## Crystals that contain bismuth: mean nearest-neighbour distance and formation energy

Calculated with PBEsol in SIESTA 5.4.2, the mean nearest-neighbour distance and formation energy of 8 crystals that contain bismuth are collected in the table below. Unlike the other columns, the mean atomic mass comes from the formula rather than from the calculations.

```
crystal     structure  mean nearest-neighbour distance (Å)  mean atomic mass (u)  formation energy (eV/atom)
CsRbBi2F8        P2/m                               2.4156                 65.69                       -2.69
NaLi2LaBi2      P-3m1                               2.9711                 98.96                       -0.73
SrAgBi       P6_3/mmc                               3.0594                134.82                       -0.65
SrMg2Bi2        P-3m1                               3.0418                110.84                       -0.64
Ga6BiSbAs4     Pmn2_1                               2.5233                 87.40                       -0.19
TlBi2          P6/mmm                               3.3022                207.45                       -0.04
Bi2Te3           R-3m                               3.1957                160.15                       -0.01
Bi2Se3           R-3m                               2.9319                130.97                       -0.01
```

The mean atomic mass and the mean nearest-neighbour distance tend to rise together: crystals with a higher mean atomic mass mostly show a larger mean nearest-neighbour distance. An exception is Bi2Se3 against NaLi2LaBi2: Bi2Se3 has the higher mean atomic mass of the two (130.97 u against 98.96 u), yet its mean nearest-neighbour distance of 2.9319 Å is smaller than that of NaLi2LaBi2 (2.9711 Å). Among these crystals, TlBi2 has the largest mean nearest-neighbour distance, at 3.3022 Å, while CsRbBi2F8 has the smallest, at 2.4156 Å. Calculations of this kind do not show whether all of these crystals can be made, and some exist only on paper.